The distance to the site's neighbours and change in volume per atom of 8 point defects in crystals that contain carbon in this table come from r2SCAN calculations in VASP.

| crystal | crystal structure | defect | mean distance to neighbours (Å) | change in volume (%) |
|---|---|---|---|---|
| SiC | R3m | 12.5% Ge | 2.4066 | 8.5 |
| Si2PbC3 | P3m1 | 16.7% B | 2.0451 | 3.4 |
| C | diamond | Si-doped, cell of 54 atoms | 1.7214 | 3.0 |
| TaVC2 | R-3m | 25% Mo | 2.1763 | 1.8 |
| Zr2AlC | P6_3/mmc | B-doped, cell of 32 atoms | 2.3431 | 0.9 |
| ZrTa5C6 | P-3m1 | 6.67% Sc | 2.2773 | 0.4 |
| V2AlC | P6_3/mmc | Si-doped, cell of 32 atoms | 2.7725 | -0.8 |
| Hf2Al4C5 | R-3m | N-doped, cell of 33 atoms | 2.0497 | -1.0 |

Change in volume per atom ranges from -1.0 % for N-doped Hf2Al4C5 to 8.5 % for SiC with 12.5% Ge. No clear trend links the distance to the site's neighbours to the change in volume per atom in these crystals. With almost equal distance to the site's neighbours (2.0451 Å and 2.0497 Å), Si2PbC3 with 16.7% B and N-doped Hf2Al4C5 still differ in change in volume per atom, at 3.4 % and -1.0 %.